# Computed work function and net spin moment per atom for films with (110) faces

The table below lists the work function and net spin moment per atom of 17 films with (110) faces, calculated with PBEsol in VASP 6.6.1. All calculations start from structures relaxed beforehand with PBE.

```
crystal         crystal structure                     film  work function (eV)  net moment per atom (μB)
Fe(110)                         –  10 Å, Fe at the surface                 4.9                       2.4
Fe3Co2(110)                     –  10 Å, Co at the surface                 4.9                       2.2
FeRh(110)               CsCl type                    8.5 Å                 4.9                       2.1
Fe3Si(110)                  Fm-3m                    4.0 Å                 4.7                       1.7
AlFe3(110)                      –   8 Å, Fe at the surface                 4.8                       1.7
Co(110)                       fcc                   20.0 Å                 4.5                       1.7
FeNi(110)                  P4/mmm                   10.7 Å                 4.7                       1.7
Fe3Ru2(110)                     –  10 Å, Ru at the surface                 5.3                       1.5
Al2Fe3Ru3(110)                  –   8 Å, Ru at the surface                 4.8                       0.9
CrAu4(110)                   I4/m                   13.8 Å                 5.0                       0.8
MnAl2Ni(110)               P4/mmm                    5.9 Å                 4.7                       0.7
Fe3C2(110)                 I4/mmm                    8.0 Å                 5.0                       0.7
ZrCrRu2(110)               P4/mmm                    8.9 Å                 4.3                       0.5
Ni2AuIr(110)                 Pmmm                    6.5 Å                 5.3                       0.4
CoSi(110)               CsCl type                   17.7 Å                 4.9                       0.2
Ti2V3Fe5(110)                   –  10 Å, Ti at the surface                 4.3                       0.1
Al2CoRh(110)               P4/mmm                    6.2 Å                 4.9                       0.1
```

Of the crystals in the table, 10 contain iron. Their mean net spin moment per atom is 1.5 μB, against 0.6 μB for the others. The values in the table reveal no clear connection between work function and net spin moment per atom.